### Calculated elastic constant C33, Debye temperature, minimum optical phonon frequency and estimated Vickers hardness of crystals that contain phosphorus

The table lists the elastic constant C33, Debye temperature, minimum optical phonon frequency and estimated Vickers hardness of 11 crystals that contain phosphorus, all calculated with PBE in SIESTA.

```
crystal	structure	C33 (GPa)	elastic Debye temperature (K)	min. optical phonon at Γ (cm⁻¹)	estimated Vickers hardness (GPa)
In4As3P	I-42m	72.85	245.3	54.4	3.98
InP	wurtzite	119.78	290.4	53.6	4.68
AlGa2SbP2	P3m1	131.51	343.4	48.7	5.46
AlInP2	R3m	137.40	375.4	78.1	5.70
Al4As3P	I-42m	108.47	414.6	105.0	6.29
Al3As2P	I-4m2	109.43	424.6	93.0	6.35
Al2AsP	R3m	147.50	447.9	90.2	6.51
AlP	wurtzite	169.03	532.3	103.4	6.80
Ga2AsP	P-4m2	115.71	373.5	71.4	6.97
Al6P5N	P31m	188.90	566.6	113.3	7.60
BP	wurtzite	437.67	1051.2	215.1	23.75
```

Where the Debye temperature is higher, the minimum optical phonon frequency is usually higher too. With a Debye temperature of 343.4 K, AlGa2SbP2 exceeds In4As3P (245.3 K) in this respect, yet the minimum optical phonon frequency of AlGa2SbP2, 48.7 cm⁻¹, is lower than that of In4As3P, 54.4 cm⁻¹. Averaged over the 3 crystals that contain indium, the minimum optical phonon frequency comes to 62.0 cm⁻¹. For the others the mean is 105.0 cm⁻¹.